# Calculated electronic permittivity, birefringence, formation energy and elastic constant C13 of crystals of four elements

For 7 crystals of four elements we calculated the electronic permittivity, birefringence, formation energy and elastic constant C13 with PBEsol in the unnamed code, and the results are in the table below.

| crystal | structure | electronic relative permittivity | birefringence, extraordinary less ordinary index | formation energy (eV/atom) | C13 (GPa) |
|---|---|---|---|---|---|
| ZrTiZn2O6 | R3 | 5.68 | -0.0711 | -2.5112 | 133 |
| Sc2GaInO6 | R3 | 4.77 | -0.0580 | -2.6655 | 123 |
| Rb2KTa3O9 | P3m1 | 5.51 | -0.0162 | -2.6846 | 85 |
| SrAl2Ge2O8 | P-3 | 2.82 | 0.0012 | -2.4901 | 54 |
| Mg4CdSe2S3 | R3m | 4.79 | -0.0069 | -1.1841 | 38 |
| Li6BrClO2 | P4/mmm | 3.46 | -0.0040 | -1.8165 | 33 |
| BaNa2SiSe4 | I-42m | 5.12 | 0.0638 | -1.1643 | 18 |

In terms of elastic constant C13, BaNa2SiSe4 sits at the low end with 18 GPa and ZrTiZn2O6 at the high end with 133 GPa. There is a rough trend that the elastic constant C13 is lower where the birefringence is higher. The trend breaks for SrAl2Ge2O8 and Mg4CdSe2S3. SrAl2Ge2O8 has a birefringence of 0.0012 and Mg4CdSe2S3 one of -0.0069, yet the elastic constant C13 is 54 GPa for SrAl2Ge2O8 and 38 GPa for Mg4CdSe2S3, so higher for SrAl2Ge2O8.